Calculations with VASP at the PBEsol level furnish the density and volume per atom of the 8 crystals that contain arsenic collected in the following table.

| crystal | density (g/cm³) | volume per atom (Å³) |
|---|---|---|
| GaIn5Sb3As3 (Pm) | 5.6 | 30.395 |
| Ca2ZnAs2 (I4/mmm) | 3.6 | 27.316 |
| HgSbAs (R3m) | 8.4 | 26.054 |
| Ga2In2As3P (Fmm2) | 5.3 | 24.638 |
| Ca2AsF (P-3m1) | 3.1 | 23.044 |
| In3AsPN (Cm) | 5.7 | 22.589 |
| Y3AsP2 (Immm) | 4.9 | 22.569 |
| Ga4AsPN2 (Pm) | 5.4 | 15.763 |

No evident connection between the density and the volume per atom emerges from these values. The relation used throughout is that density is the mean atomic mass divided by the volume per atom, the factor 1.6605 converting from u per Å³ to g/cm³.